## Density of states near the Fermi level, formation energy and band gap across crystals that contain selenium

Listed here are 19 crystals that contain selenium together with their density of states near the Fermi level, formation energy and band gap, each obtained from a PBE calculation in GPAW.

```
crystal,structure,DOS within 0.2 eV of the Fermi level (states/eV per atom),formation energy (eV/atom),band gap (eV)
Nb2Mo2Se5S,Pm,0.435,-0.701,0.000
TiMoSe2,P-3m1,0.783,-0.526,0.000
Cd2SeS,P4/mmm,0.103,-0.484,0.000
GaCuSeS,P3m1,0.260,-0.414,0.000
TaFeSe4,Cmmm,0.758,-0.355,0.000
PdPtTe2Se2,Pm,0.414,-0.341,0.000
Nb2Se5,I4/mmm,0.545,-0.328,0.000
Zn2TeSe,Amm2,0.250,-0.311,0.000
Ta2Se5,I4/mmm,0.511,-0.275,0.000
GaCuBSe4,I-4,0.448,-0.265,0.000
HfWSe5,I4mm,0.587,-0.233,0.000
Zn5Te4Se,C2/m,0.340,-0.217,0.000
AlSnAsSe,P4/mmm,0.263,-0.213,0.000
GaAuTeSe,P4/mmm,0.392,-0.182,0.000
Ga2Au2SeS3,Pm,0.261,-0.181,0.000
InSbTe2Se,Imm2,0.470,-0.108,0.000
Cu2AuAsSe4,P-42m,0.565,-0.068,0.000
AgTe2Se,I4/mmm,0.388,-0.033,0.000
HgSbSe2,P3m1,0.620,-0.031,0.000
```

Plotted against each other, the formation energy and the density of states near the Fermi level of these crystals scatter without a clear trend. Of the crystals in the table, HgSbSe2 has the highest formation energy, at -0.031 eV/atom, and Nb2Mo2Se5S has the lowest, at -0.701 eV/atom.